**Computed formation energy and minimum direct gap of crystals that contain hafnium**

For 11 crystals that contain hafnium, formation energy and minimum direct gap were computed with r2SCAN, using the unnamed code, and are collected below.

| crystal | structure | formation energy (eV/atom) | minimum direct gap (eV) |
|---|---|---|---|
| Hf3Sn3P5N3 | P-6 | -0.3847 | 0.80 |
| Zr3Hf3N8 | Imm2 | -1.8119 | 1.27 |
| HfSi4C5 | P3m1 | -0.2317 | 1.36 |
| Hf3TiO8 | P4/mmm | -3.5263 | 1.79 |
| Ba3HfSn2O9 | P4/mmm | -2.8656 | 2.51 |
| BaHfAl2O6 | P4/mmm | -3.1308 | 3.02 |
| HfSiGe2O8 | Cmm2 | -2.4526 | 3.11 |
| Ba3Hf2SnO9 | P4/mmm | -3.2630 | 3.59 |
| SrHfAl2O6 | I-42m | -3.2900 | 3.73 |
| LaHfAlPbO6 | F-43m | -3.1145 | 3.74 |
| ZrHf3O8 | P4/mmm | -3.7131 | 4.04 |

Crystals with a higher formation energy tend to have a smaller minimum direct gap, though not in every case. Compared with Hf3TiO8, LaHfAlPbO6 has a higher formation energy, -3.1145 eV/atom against -3.5263 eV/atom, and nevertheless a larger minimum direct gap, 3.74 eV against 1.79 eV. The highest formation energy in the table belongs to HfSi4C5 (-0.2317 eV/atom), the lowest formation energy to ZrHf3O8 (-3.7131 eV/atom). Among the 8 crystals that contain oxygen, the mean formation energy comes to -3.1695 eV/atom, while the others have a mean of -0.8094 eV/atom.